# Calculated formation energies across crystals that contain tantalum

For 9 crystals that contain tantalum, the table gives the formation energies that VASP yields at the rev-vdW-DF2 level. The column for mean atomic mass follows directly from each formula and involves no calculation of the crystal.

```
crystal      structure  mean atomic mass (u)  formation energy (eV/atom)
TaSi7Ge4C4        P3m1                 44.76                        0.17
TaNb2ReS8         P2/m                 67.45                       -0.98
Ta3ReS8          P-6m2                 82.13                       -1.01
TaSiSnC            R3m                 84.94                        0.39
TaW3Se3S5           Cm                 94.14                       -0.87
HfTaSe2S2        P-6m2                 96.92                       -1.12
TiTaRhRu          P4mm                108.20                       -0.55
TaW3Te2Se6       P-6m2                121.79                       -0.47
Hf3TaTe6Se2       P3m1                136.66                       -0.68
```

The table places TaSiSnC at the top in formation energy, with 0.39 eV/atom, and HfTaSe2S2 at the bottom, with -1.12 eV/atom. Across the table, the mean atomic mass gives no clear guide to the formation energy. The 4 crystals that contain sulfur have a mean formation energy of -0.99 eV/atom, the others one of -0.23 eV/atom.